Crystals of four elements: shear modulus and transverse speed of sound

For 15 crystals of four elements, the table gives the shear modulus and transverse speed of sound as obtained from MACE-MPA-0 calculations carried out with MACE.

| crystal | shear modulus (GPa) | transverse speed of sound (km/s) |
|---|---|---|
| SnPbSeS (Pmm2) | 13.23 | 1.44 |
| Mg6TeSe3S2 (P3m1) | 16.58 | 2.37 |
| Li4HgRh2Pb (R3m) | 17.08 | 1.45 |
| TiMnCu2S4 (I-42m) | 17.70 | 2.16 |
| Al3B2Sb4As (Imm2) | 22.94 | 2.22 |
| Cr2AlSbSe6 (R3) | 24.02 | 2.20 |
| Al3GaIn4P8 (P3m1) | 36.20 | 3.10 |
| MnZn2Al2Ni3 (P4mm) | 53.82 | 2.78 |
| CoNi3SiGe3 (Pm) | 65.68 | 2.91 |
| LuCoCuP2 (I-4m2) | 66.82 | 2.78 |
| Fe7CoNi5Pd (P4mm) | 72.27 | 2.91 |
| Y2ScAlO6 (R-3) | 75.01 | 3.91 |
| ZrHfTi2Si4 (Pm) | 95.30 | 3.94 |
| Hf2WMoSi8 (C222) | 108.29 | 3.67 |
| HfSiSn2O8 (P-1) | 110.14 | 3.81 |

Crystals with a higher transverse speed of sound tend to have a higher shear modulus as well, although the trend is not without exceptions. The trend does not hold for Al3GaIn4P8 and LuCoCuP2. With 3.10 km/s, Al3GaIn4P8 has the higher transverse speed of sound (against 2.78 km/s for LuCoCuP2), but its shear modulus is lower: 36.20 GPa against 66.82 GPa. Of the crystals listed, HfSiSn2O8 has the highest shear modulus, 110.14 GPa, and SnPbSeS the lowest, 13.23 GPa.